# Crystals of space group Imm2 that contain arsenic: band gaps

For 11 crystals of space group Imm2 that contain arsenic, band gaps were calculated with PBE using GPAW 26.7.0 with local orbitals. The results are given below. Atomic positions and cell parameters were taken from a preceding PBEsol relaxation. Mean atomic masses are obtained from the formulas, not from the calculations.

| crystal | mean atomic mass (u) | band gap (eV) |
|---|---|---|
| Al4In4Bi4AsP3 | 98.2 | 0.000 |
| TaCu3As2I2 | 96.9 | 0.000 |
| Ga3SbAs2 | 80.1 | 0.159 |
| Al2BAs3 | 48.3 | 0.739 |
| Ga3As2P | 65.0 | 0.966 |
| AlGa2As3 | 65.2 | 0.988 |
| Al3SbAs2 | 58.8 | 1.100 |
| Al2InAs3 | 65.6 | 1.116 |
| Ga3AsP2 | 57.7 | 1.424 |
| Al2GaAs3 | 58.1 | 1.451 |
| Al2GaAsP2 | 43.4 | 1.478 |

Mean band gap: 1.078 eV for the 6 crystals that contain gallium, 0.591 eV for the remaining crystals. Crystals with a higher mean atomic mass mostly have a smaller band gap. Al2InAs3 and Al2BAs3 deviate from this tendency. Al2InAs3 has the higher mean atomic mass of the two (65.6 u against 48.3 u), yet its band gap is larger than that of Al2BAs3 (1.116 eV against 0.739 eV).